### Calculated band gaps of crystals that contain magnesium

Below are the band gaps of 9 crystals that contain magnesium. The values are results of PBEsol+D3(BJ) calculations carried out with GPAW 26.7.0. The geometries were taken from earlier relaxations with r2SCAN. Values of the mean atomic mass follow from the composition and were not obtained from the calculations.

| crystal | band gap (eV) | mean atomic mass (u) |
|---|---|---|
| MgBe2P2 (P-3m1) | 1.020 | 20.9 |
| Mg2ZnHgTe3S (Pmm2) | 0.555 | 91.2 |
| MgZnO2 (Pm) | 1.899 | 30.4 |
| Mg2GeSnO4 (Cm) | 1.693 | 38.0 |
| MgAlAu2 (P6_3/mmc) | 0.000 | 111.3 |
| Mg6Te2Se3S (P3m1) | 1.523 | 55.8 |
| MgCd5SeS5 (P31m) | 1.216 | 68.8 |
| Mg2Cd3O5 (Imm2) | 0.613 | 46.6 |
| MgZnO2 (R-3m) | 2.597 | 30.4 |

With 2.597 eV, MgZnO2 (R-3m) has the largest band gap in the table, while MgAlAu2 has the smallest, 0.000 eV. There is a tendency for the mean atomic mass to be lower in crystals whose band gap is larger. Mg2GeSnO4 has a larger band gap than MgBe2P2 (1.693 eV against 1.020 eV), but its mean atomic mass is higher (38.0 u against 20.9 u). MgCd5SeS5 and Mg2Cd3O5 form another exception. Although MgCd5SeS5 has a larger band gap than Mg2Cd3O5 (1.216 eV and 0.613 eV), the mean atomic mass of MgCd5SeS5 (68.8 u) is higher than that of Mg2Cd3O5 (46.6 u). For the 4 crystals that contain oxygen, the mean band gap is 1.700 eV. The rest have a mean of 0.863 eV.

Measured band gaps are usually larger than those calculated with PBEsol+D3(BJ).